**Summary of birefringence, lattice parameter a, static permittivity and refractive index in crystals of space group R3 that contain oxygen**

The table lists the birefringence, lattice parameter a, static permittivity and refractive index of 7 crystals of space group R3 that contain oxygen, calculated with r2SCAN+D3(BJ) in the unnamed plane-wave code.

| crystal | birefringence, extraordinary less ordinary index | a (Å) | static relative permittivity | long-wavelength refractive index |
|---|---|---|---|---|
| NaLiTa2O6 | -0.321 | 5.269 | 15.6 | 1.9 |
| MgTiZnSnO6 | -0.185 | 5.166 | 16.5 | 2.1 |
| CaMgSn2O6 | -0.099 | 5.391 | 10.1 | 1.9 |
| YAl3O6 | -0.040 | 5.007 | 13.2 | 1.9 |
| TiZn2SnO6 | -0.163 | 5.179 | 18.7 | 2.2 |
| Sc2GaInO6 | -0.054 | 5.275 | 16.0 | 2.1 |
| Mg2TiSnO6 | -0.185 | 5.149 | 13.8 | 2.0 |

In this set, the lattice parameter a is largest for CaMgSn2O6 (5.391 Å) and smallest for YAl3O6 (5.007 Å). Comparing static permittivity with lattice parameter a across the table reveals no clear pattern.